**Table of substitution energy, maximum gap near the Fermi level and distance to the site's neighbours for antimony-doped crystals**

Each row gives one of 10 antimony-doped crystals, with the substitution energy, maximum gap near the Fermi level and distance to the site's neighbours calculated with r2SCAN in the unnamed code.

| crystal | crystal structure | defect | substitution energy (eV) | max. gap near the Fermi level (eV) | mean distance to neighbours (Å) |
|---|---|---|---|---|---|
| MgSnO3 | R-3 | Sb-doped, cell of 40 atoms | 7.028 | 1.78 | 2.2705 |
| Si3GeO8 | C2 | Sb-doped, cell of 48 atoms | 6.854 | 2.31 | 1.9547 |
| Si3SnO8 | P2/m | Sb-doped, cell of 48 atoms | 6.624 | 2.81 | 2.0621 |
| HfTiSe4 | – | Sb-doped, sheet, cell of 36 atoms | 4.328 | 0.40 | 2.7268 |
| Si7SnC8 | F-43m | Sb-doped, cell of 32 atoms | 3.998 | 1.77 | 2.0990 |
| Sr5TeSe4 | I4/m | Sb-doped, cell of 40 atoms | 3.484 | 1.41 | 3.2960 |
| Cd5HgS6 | P3m1 | Sb-doped, cell of 36 atoms | 2.900 | 0.65 | 2.7531 |
| Nb2W2MoS10 | – | Sb-doped, sheet, cell of 30 atoms | 2.579 | 1.26 | 2.8489 |
| Ga2TeS2 | I4_1md | Sb-doped, cell of 40 atoms | 1.264 | 1.20 | 2.6260 |
| Si3Ge4Sn | P-43m | Sb-doped, cell of 32 atoms | 0.691 | 0.45 | 2.6191 |

Where the maximum gap near the Fermi level is larger, the substitution energy is usually higher as well. Sb-doped Nb2W2MoS10 has a larger maximum gap near the Fermi level than Sb-doped HfTiSe4 (1.26 eV against 0.40 eV). Its substitution energy, at 2.579 eV, is nevertheless lower than the 4.328 eV of Sb-doped HfTiSe4. Likewise, Sb-doped Si3SnO8 does not follow the tendency relative to Sb-doped MgSnO3. Its maximum gap near the Fermi level is larger (2.81 eV against 1.78 eV), and its substitution energy is nevertheless lower (6.624 eV against 7.028 eV). A near match in maximum gap near the Fermi level (1.78 eV for Sb-doped MgSnO3, 1.77 eV for Sb-doped Si7SnC8) comes with a clear gap in substitution energy (7.028 eV against 3.998 eV). All defects are treated as neutral. Their energies refer to atoms exchanged with the pure elements.